Crystals that contain silver: band gaps

For 11 crystals that contain silver, band gaps were calculated with TASK, using VASP 6.6.1. The results are tabulated below. The crystal structures used here had been relaxed with r2SCAN. Atomic masses were taken from the formulas. They are not calculation output.

```
crystal,structure,mean atomic mass (u),band gap (eV)
AgC2N3,Cmcm,29.0,4.12
AlAgO2,R-3m,41.7,2.35
ZnAgF3,cubic perovskite,46.0,3.30
GaInAg2O4,P-3m1,58.0,1.45
Ag4SiGeS6,P1,60.4,1.86
ZnAg2SnS4,Ama2,66.0,1.07
Cu7Ag,P-6m2,69.1,0.00
Ag2O,antifluorite,77.2,0.00
VAg8,I4/mmm,101.5,0.00
Ag2HgSnTe2S2,Fmm2,106.8,0.28
Ag3Pt,P6_3/mmc,129.7,0.00
```

Crystals with a higher mean atomic mass mostly have a smaller band gap. The tendency does not hold for Ag2HgSnTe2S2 and Cu7Ag. Despite a higher mean atomic mass (106.8 u against 69.1 u), Ag2HgSnTe2S2 has a larger band gap, 0.28 eV against 0.00 eV.